Crystals that contain oxygen: density of states near the Fermi level, mean nearest-neighbour distance and density

For 10 crystals that contain oxygen the calculated density of states near the Fermi level, mean nearest-neighbour distance and density are given below. The calculations used optB88-vdW and were run in SIESTA. Unlike the other columns, the mean atomic mass is taken from the formula rather than calculated.

| crystal | DOS within 0.2 eV of the Fermi level (states/eV per atom) | mean atomic mass (u) | mean nearest-neighbour distance (Å) | density (g/cm³) |
|---|---|---|---|---|
| ZnCdSn2O4 (P4/mmm) | 0.18 | 59.90 | 2.43 | 6.83 |
| Mg2Cu3O5 (Imm2) | 0.82 | 31.92 | 1.96 | 4.45 |
| FeCoO4 (P2/m) | 0.67 | 29.80 | 1.88 | 4.98 |
| TiMoPb2O6 (Fm-3m) | 0.40 | 65.42 | 2.16 | 8.52 |
| Ga2SeSO (P-6m2) | 0.14 | 53.30 | 2.35 | 5.04 |
| CaMg5GeSnO2 (Amm2) | 0.12 | 38.49 | 2.35 | 3.73 |
| FeO (P4_2/mmc) | 0.99 | 35.92 | 1.91 | 5.88 |
| OsTcO6 (P4/mmm) | 0.32 | 47.90 | 1.88 | 5.97 |
| CaGeSnPb5O2 (Amm2) | 0.30 | 129.94 | 2.59 | 8.52 |
| IrO2 (rutile) | 0.50 | 74.74 | 1.97 | 11.42 |

Broadly, a higher density of states near the Fermi level comes with a smaller mean nearest-neighbour distance in this table, although the pattern is not strict. Mg2Cu3O5 and OsTcO6 go against this tendency. Mg2Cu3O5 has the higher density of states near the Fermi level (0.82 states/eV per atom against 0.32 states/eV per atom), yet its mean nearest-neighbour distance is larger (1.96 Å against 1.88 Å). CaGeSnPb5O2 likewise does not follow the pattern when set beside CaMg5GeSnO2. With 0.30 states/eV per atom against 0.12 states/eV per atom, its density of states near the Fermi level is higher, while its mean nearest-neighbour distance is larger: 2.59 Å for CaGeSnPb5O2 and 2.35 Å for CaMg5GeSnO2.